### Computed mean nearest-neighbour distance and surface energy for films with (010) faces

The table lists mean nearest-neighbour distance and surface energy for 9 films with (010) faces. We compute all values with PET-OMat-S in UPET.

```
crystal          crystal structure    film  mean nearest-neighbour distance (Å)  surface energy (J/m²)
Mg4Te3Se(010)                   Cm  11.3 Å                                2.677                  0.284
TiPtGe2(010)                Pmc2_1   6.4 Å                                2.544                  1.250
NiCu2(010)                    Immm  14.1 Å                                2.500                  1.911
GaAlP2(010)                 Pmc2_1   6.7 Å                                2.315                  0.617
CoPdSi2(010)                P2_1/m   8.2 Å                                2.277                  1.698
Al2In2BP5(010)                  Cm   7.7 Å                                2.235                  0.599
ZrHf2Ti2N5(010)               Imm2   8.8 Å                                2.145                  1.083
Ta4VC5(010)                   Immm   8.8 Å                                2.131                  1.132
IrWO4(010)                    Cmmm  10.0 Å                                2.002                  1.194
```

The surface energy and the mean nearest-neighbour distance vary here without any clear connection. For the surface energy, NiCu2(010) leads the table with 1.911 J/m², and Mg4Te3Se(010) comes last with 0.284 J/m².